# The band gap, volume per atom and lattice parameter c of crystals of space group R-3 that contain oxygen

The following table gives the calculated band gap, volume per atom and lattice parameter c of 6 crystals of space group R-3 that contain oxygen. The calculations were carried out with PBE+D3(BJ) in the unnamed plane-wave code. A band gap calculated with PBE+D3(BJ) is usually smaller than the measured one.

```
crystal  band gap (eV)  volume per atom (Å³)   c (Å)
AlBiO3           2.903                13.933  19.039
RuBiO3           0.000                14.650  18.317
TiBiO3           0.780                13.542  16.083
CdSnO3           1.081                13.236  15.048
ZnSnO3           1.421                11.633  14.115
Al2O3            5.875                 9.019  13.438
```

In general, a larger lattice parameter c is accompanied by a larger volume per atom, although the relation is not strict. An exception is provided by AlBiO3 and RuBiO3. The lattice parameter c is larger for AlBiO3, at 19.039 Å compared with 18.317 Å, yet the volume per atom of AlBiO3 is smaller, at 13.933 Å³ compared with 14.650 Å³.